# Calculated volume per atom and formation energy for crystals that contain tin

The volume per atom and formation energy given below for 10 crystals that contain tin come from calculations with GAM in VASP 6.6.1.

| crystal | structure | volume per atom (Å³) | formation energy (eV/atom) |
|---|---|---|---|
| BaSrSnO4 | Cmc2_1 | 16.46 | −2.09 |
| SrSnO3 | I4/mcm | 13.91 | −1.98 |
| SnPbO3 | I4/mcm | 14.27 | −1.25 |
| ZnSnO3 | I4/mcm | 12.43 | −1.08 |
| InPd6Sn | Fm-3m | 16.95 | −0.57 |
| Zr6NiSn2 | P-62m | 21.63 | −0.43 |
| Cd2GeSnAsP3 | P1 | 25.78 | −0.01 |
| Sc2FeGe2Sn4 | I4/mmm | 21.60 | 0.04 |
| SiSn3 | I-42d | 25.52 | 0.35 |
| InCo4Sn2Sb | I4/mmm | 17.37 | 0.65 |

Across the table, the formation energy ranges from −2.09 eV/atom for BaSrSnO4 to 0.65 eV/atom for InCo4Sn2Sb. There is a general tendency for the formation energy to be higher where the volume per atom is larger. A counterexample is BaSrSnO4, whose volume per atom (16.46 Å³) is larger than that of ZnSnO3 (12.43 Å³) but whose formation energy (−2.09 eV/atom) is lower than the value for ZnSnO3 (−1.08 eV/atom). A further case is Cd2GeSnAsP3 compared with InCo4Sn2Sb: the volume per atom of Cd2GeSnAsP3 is larger (25.78 Å³ against 17.37 Å³), and still its formation energy of −0.01 eV/atom is lower than the 0.65 eV/atom found for InCo4Sn2Sb. The mean formation energy is −1.60 eV/atom among the 4 crystals that contain oxygen and 0.01 eV/atom among those that do not.